# Calculated mean nearest-neighbour distance and maximum zone-centre phonon frequency without LO shift of crystals of four elements

For this report I calculated the mean nearest-neighbour distance and maximum zone-centre phonon frequency without LO shift of 18 crystals of four elements with PET-OMat-S+D3(BJ), using UPET 0.3.1, and the results are collected in the table.

| crystal | structure | mean nearest-neighbour distance (Å) | max. phonon at Γ, no LO shift (cm⁻¹) |
|---|---|---|---|
| CrMoSO5 | Pm | 1.721 | 979.5 |
| Li2ZrWO6 | R3 | 1.959 | 865.6 |
| AlB2AsP2 | Imm2 | 2.067 | 711.2 |
| Cs2BiPO4 | C2 | 2.142 | 771.0 |
| Ti2BrN2Cl | Pmm2 | 2.176 | 633.4 |
| ScGaInN3 | P3m1 | 2.212 | 614.0 |
| YScGaN3 | P3m1 | 2.245 | 616.5 |
| Y2GaInN4 | R3m | 2.312 | 594.0 |
| Zn3HgSeS3 | Pm | 2.381 | 314.8 |
| Al6SbAs3P2 | Cm | 2.420 | 414.5 |
| Ti2Cd2P3Cl3 | C2/m | 2.481 | 369.4 |
| Mg3TeSeS | P3m1 | 2.550 | 377.3 |
| AlGaCu2Te4 | I-4 | 2.574 | 311.1 |
| TiAlIrRu | P4mm | 2.597 | 417.2 |
| Hg4TeSe2S | P-42m | 2.645 | 224.2 |
| Bi2Sb4Te3Se6 | C2/m | 2.884 | 176.8 |
| BiSbTeSe2 | P2/m | 2.899 | 174.9 |
| Cs2Cd3As2Se | P6/mmm | 3.148 | 256.4 |

When I compared the mean nearest-neighbour distance with the maximum zone-centre phonon frequency without LO shift, a larger mean nearest-neighbour distance was most of the time linked to a lower maximum zone-centre phonon frequency without LO shift. I noticed at least one case that does not fit. With 2.597 Å, the mean nearest-neighbour distance of TiAlIrRu is larger than the 2.381 Å of Zn3HgSeS3, but the maximum zone-centre phonon frequency without LO shift of TiAlIrRu is higher, at 417.2 cm⁻¹ against 314.8 cm⁻¹. Cs2Cd3As2Se is another exception: its mean nearest-neighbour distance is larger than that of Bi2Sb4Te3Se6 (3.148 Å against 2.884 Å), but its maximum zone-centre phonon frequency without LO shift is higher (256.4 cm⁻¹ against 176.8 cm⁻¹).